**Gap between filled and empty levels and maximum atomic spin moment of point defects in crystals that contain selenium**

Take 6 point defects in crystals that contain selenium. Their gap between filled and empty levels and maximum atomic spin moment, as listed below, were obtained from PBEsol calculations in VASP 6.6.1.

<table>
<tr><th>crystal</th><th>crystal structure</th><th>defect</th><th>gap between filled and empty levels (eV)</th><th>max. spin moment of an atom (μB)</th></tr>
<tr><td>ZnCr2Se2O2</td><td>Cm</td><td>Bi-doped, cell of 28 atoms</td><td>0.0</td><td>2.941</td></tr>
<tr><td>InAgSe2O8</td><td>C2/m</td><td>N-doped, cell of 48 atoms</td><td>0.0</td><td>0.315</td></tr>
<tr><td>SiSeS</td><td>P1</td><td>25% P</td><td>0.3</td><td>0.292</td></tr>
<tr><td>K2CdSe2O6</td><td>R-3m</td><td>12.5% Sr</td><td>0.4</td><td>0.287</td></tr>
<tr><td>CdSe</td><td>zinc blende</td><td>25% Mn</td><td>0.2</td><td>4.205</td></tr>
<tr><td>Mg2SeS</td><td>P-4m2</td><td>Mg vacancy, cell of 31 atoms</td><td>0.0</td><td>0.278</td></tr>
</table>

The maximum atomic spin moment and the gap between filled and empty levels do not track each other here. Knowing one tells you little about the other.